## Calculated values of effective hole mass and refractive index for crystals that contain bromine

The effective hole mass and refractive index of 9 crystals that contain bromine were computed at the PBE level with Quantum ESPRESSO. The table below gives the results.

| crystal | hole mass (mₑ) | long-wavelength refractive index |
|---|---|---|
| AgBr (rock salt) | 0.6 | 2.44 |
| PbBrF (P4/nmm) | 1.3 | 2.21 |
| LiBr (rock salt) | 1.1 | 1.85 |
| TlBr (zinc blende) | 1.5 | 1.77 |
| CsK3Br4 (Im-3m) | 1.4 | 1.69 |
| Na2BrCl (P4/mmm) | 1.2 | 1.63 |
| KBr (rock salt) | 1.4 | 1.58 |
| RbBr (rock salt) | 1.5 | 1.57 |
| K2BrCl (P4/mmm) | 1.5 | 1.55 |

Crystals with a higher refractive index mostly had a smaller effective hole mass. TlBr and KBr went against this tendency. TlBr had the higher refractive index (1.77 against 1.58), yet its effective hole mass (1.5 mₑ) was larger than that of KBr (1.4 mₑ).